# A look at the density and formation energy of crystals that contain hafnium

Here are 13 crystals that contain hafnium, each with its density and formation energy. None of these numbers is measured. They come from SevenNet-0 calculations that I ran in SevenNet.

```
crystal      structure  density (g/cm³)  formation energy (eV/atom)
Zr2HfTiSi4          Pm            6.364                     −0.8674
Hf6TaC7           R-3m           12.824                     −0.9637
Hf4CN             Cmmm           12.806                     −0.9988
ZrHf2CN2         P-3m1           11.068                     −1.5285
HfSi3O8             P2            6.048                     −2.7441
HfTi2GeO8           Pm            3.713                     −2.7971
Zr2HfGeO8        P-42m            6.994                     −2.9933
Zr2HfSiO8         Amm2            6.295                     −3.0315
BaCaHf2O6        Fm-3m            7.295                     −3.3464
Zr3HfO8          P-4m2            6.906                     −3.3837
Sr4ZrHf3O12       P4/m            6.915                     −3.3851
ZrHf2TiO8           P1            7.460                     −3.3898
ZrHfO4        P2_12_12            7.275                     −3.4664
```

The highest formation energy in the table belongs to Zr2HfTiSi4, at −0.8674 eV/atom, and the lowest to ZrHfO4, at −3.4664 eV/atom. The density tells me little about the formation energy here. The two do not seem to be related in any clear way.